# Table of surface energy and work function for films with (11-20) faces that contain silver

The following values of surface energy and work function for 13 films with (11-20) faces that contain silver are calculated, not measured. The calculations used PBEsol as implemented in VASP.

| crystal | crystal structure | film | surface energy (J/m²) | work function (eV) |
|---|---|---|---|---|
| InAgSn(11-20) | P3m1 | 6.9 Å | 0.500 | 4.11 |
| Ba2Ag2BiP(11-20) | P-6m2 | 7.1 Å | 0.715 | 3.66 |
| CdAg(11-20) | WC type | 6.0 Å | 0.860 | 4.20 |
| AlAg(11-20) | R-3m | 10.2 Å | 1.038 | 4.33 |
| Al3Ag(11-20) | P-6m2 | 4.3 Å | 1.080 | 4.42 |
| AlAgAu(11-20) | R3m | 5.9 Å | 1.096 | 4.36 |
| Ag3Au(11-20) | R-3m | 7.2 Å | 1.195 | 4.44 |
| AgAu(11-20) | R-3m | 7.2 Å | 1.203 | 4.72 |
| AgAu2(11-20) | P-3m1 | 5.8 Å | 1.221 | 4.82 |
| AlCuAg2(11-20) | P3m1 | 8.5 Å | 1.256 | 4.39 |
| Al6CoCu2Ag(11-20) | P3m1 | 8.3 Å | 1.348 | 4.58 |
| CoCuAg(11-20) | P3m1 | 4.0 Å | 1.587 | 4.48 |
| AgPt(11-20) | R-3m | 8.3 Å | 1.862 | 4.80 |

Crystals with a larger work function generally have a higher surface energy as well, though not without exception. The tendency does not hold for AgAu2(11-20) and CoCuAg(11-20). Although AgAu2(11-20) has a larger work function (4.82 eV, against 4.48 eV for CoCuAg(11-20)), its surface energy of 1.221 J/m² is lower than the 1.587 J/m² of CoCuAg(11-20). Ag3Au(11-20) and AlCuAg2(11-20) also run against the trend: Ag3Au(11-20) has the larger work function (4.44 eV against 4.39 eV), yet its surface energy of 1.195 J/m² is lower than that of AlCuAg2(11-20) (1.256 J/m²). The 3 crystals that contain copper have a mean surface energy of 1.397 J/m². For the remainder the mean is 1.077 J/m².